Calculated density of states near the Fermi level and outward shift of the neighbours for point defects in crystals that contain rhodium

Calculations with PBEsol in the unnamed plane-wave code provide the density of states near the Fermi level and outward shift of the neighbours of 10 point defects in crystals that contain rhodium, which are given in the table below.

```
crystal     crystal structure                                                defect  DOS within 0.4 eV of the Fermi level (states/eV per atom)  mean outward shift of neighbours (Å)
YRh                 CsCl type                           Y vacancy, cell of 31 atoms                                                       0.45                                  0.09
HfRh3              Cu3Au type                   Hf-on-Rh antisite, cell of 32 atoms                                                       0.83                                  0.05
BaSrRh4Ge4               C2/m            Ge vacancy (site 1 of 2), cell of 29 atoms                                                       0.37                                  0.02
RhRu11                   Amm2            Ru vacancy (site 7 of 8), cell of 35 atoms                                                       0.87                                  0.00
RhGe                     Pnma                          Ge vacancy, cell of 31 atoms                                                       0.50                                 -0.01
PtRh                     R-3m                   Rh-on-Pt antisite, cell of 32 atoms                                                       1.54                                 -0.02
Pt5Rh3                 I4/mmm  Pt vacancy (next to 8 Pt and 4 Rh), cell of 31 atoms                                                       1.53                                 -0.06
Al5Rh2               P6_3/mmc            Rh vacancy (9-fold site), cell of 27 atoms                                                       0.22                                 -0.08
MnAl2FeRh4             P4/mmm                          Rh vacancy, cell of 31 atoms                                                       0.46                                 -0.09
Fe4Co3Rh               P4/mmm                          Rh vacancy, cell of 31 atoms                                                       0.73                                 -0.16
```

The Y vacancy in YRh shows the largest outward shift of the neighbours in the table (0.09 Å), while the smallest belongs to the Rh vacancy in Fe4Co3Rh (-0.16 Å). The outward shift of the neighbours does not follow the density of states near the Fermi level in any evident way here.